## Computed band gap, density and lattice parameter a for crystals of space group F-43m that contain rhodium

Using GPAW 26.7.0 at the r2SCAN level, the band gap, density and lattice parameter a were worked out for 6 crystals of space group F-43m that contain rhodium, as the table shows. Unlike the other columns, the mean atomic mass required no calculation beyond the formula.

| crystal | band gap (eV) | density (g/cm³) | a (Å) | mean atomic mass (u) |
|---|---|---|---|---|
| Li2AlRh | 0.0 | 4.5 | 5.98 | 36 |
| Li2GaRh | 0.0 | 5.9 | 5.96 | 47 |
| Li2InRh | 0.0 | 6.2 | 6.28 | 58 |
| LiScRhSb | 1.0 | 6.9 | 6.42 | 69 |
| ZnCdRh4O8 | 1.1 | 7.2 | 8.70 | 51 |
| LiLuRhSb | 0.7 | 9.6 | 6.55 | 102 |

Where the lattice parameter a was larger, the density was usually higher too. The tendency did not hold for Li2AlRh and Li2GaRh. Although Li2AlRh had the larger lattice parameter a, 5.98 Å against 5.96 Å, its density was lower (4.5 g/cm³ against 5.9 g/cm³). No crystal in the table exceeded the density of LiLuRhSb, which came to 9.6 g/cm³, and none fell below the 4.5 g/cm³ of Li2AlRh. The series Li2AlRh 4.5 g/cm³, Li2GaRh 5.9 g/cm³, Li2InRh 6.2 g/cm³ replaced one element by the next one down its group, and the density rose with each step.